## Films with (110) faces that contain bismuth, with computed work function and surface energy

The following values of work function and surface energy were computed for 11 films with (110) faces that contain bismuth. All calculations were performed with PBE in Quantum ESPRESSO.

```
crystal         crystal structure    film  work function (eV)  surface energy (J/m²)
NbBi(110)                  I4_1md   4.1 Å                 4.3                   0.85
AlNiPdBi(110)              Pmn2_1  10.5 Å                 4.2                   0.82
TlBi(110)             zinc blende  12.4 Å                 4.2                   0.20
InBi(110)             zinc blende  19.3 Å                 4.1                   0.26
In2Ni3Bi2(110)               C2/m   7.9 Å                 4.1                   0.80
HfPdBi(110)                  I4mm  14.3 Å                 4.0                   0.99
PbBi(110)                  P4/mmm  15.0 Å                 3.9                   0.35
LuPtBi(110)          half-Heusler   7.1 Å                 3.8                   1.02
LaBi(110)               rock salt  14.1 Å                 3.5                   0.84
YRuBi(110)           half-Heusler   4.7 Å                 3.4                   0.80
Ba2InBi(110)                 Amm2   5.4 Å                 2.9                   0.37
```

For the crystals listed here, the work function cannot be predicted from the surface energy in any clear way. The surface energy ranges from 0.20 J/m² for TlBi(110) to 1.02 J/m² for LuPtBi(110).